Each row of the table corresponds to one of 15 antimony-doped crystals and gives its density of states near the Fermi level and substitution energy. The values were calculated with r2SCAN+D3(BJ) using the unnamed plane-wave code.

```
crystal,crystal structure,defect,DOS within 0.4 eV of the Fermi level (states/eV per atom),substitution energy (eV)
Pt3SnSe6S2,P3m1,"Sb-doped, cell of 48 atoms",0.16,0.4
Zr2HfTe2Se2S2,C2,"Sb-doped, cell of 27 atoms",0.20,4.1
Hf2TaSnS8,P3m1,"Sb-doped, cell of 48 atoms",0.20,5.2
HfTe2,CdI2 type,"Sb-doped, cell of 27 atoms",0.20,1.5
Pt5Te2Se8,C2/m,"Sb-doped, cell of 30 atoms",0.23,0.0
HfPtTe2Se2,P3m1,"Sb-doped, cell of 24 atoms",0.25,0.4
ZrTe2,CdI2 type,"Sb-doped, cell of 27 atoms",0.25,1.4
NbSnSeS3,Cm,"Sb-doped, cell of 36 atoms",0.27,1.7
NbWSe2S2,P3m1,"Sb-doped, cell of 24 atoms",0.31,1.7
PtTeS,P-3m1,"Sb-doped, cell of 24 atoms",0.40,0.1
TaS2,R-3m,"Sb-doped, cell of 24 atoms",0.41,3.7
TiTe2,CdI2 type,"Sb-doped, cell of 27 atoms",0.42,2.8
NbS2,CdI2 type,"Sb-doped, cell of 27 atoms",0.44,2.9
NbWSe4,P-6m2,"Sb-doped, cell of 24 atoms",0.46,3.7
TaSe2,R3m,"Sb-doped, cell of 24 atoms",0.54,2.3
```

Of all entries, Sb-doped Hf2TaSnS8 has the highest substitution energy, at 5.2 eV, while Sb-doped Pt5Te2Se8 has the lowest substitution energy, at 0.0 eV. No clear trend connects the substitution energy with the density of states near the Fermi level here. Only neutral defects are included, and their energies are stated for atoms exchanged with the pure elements.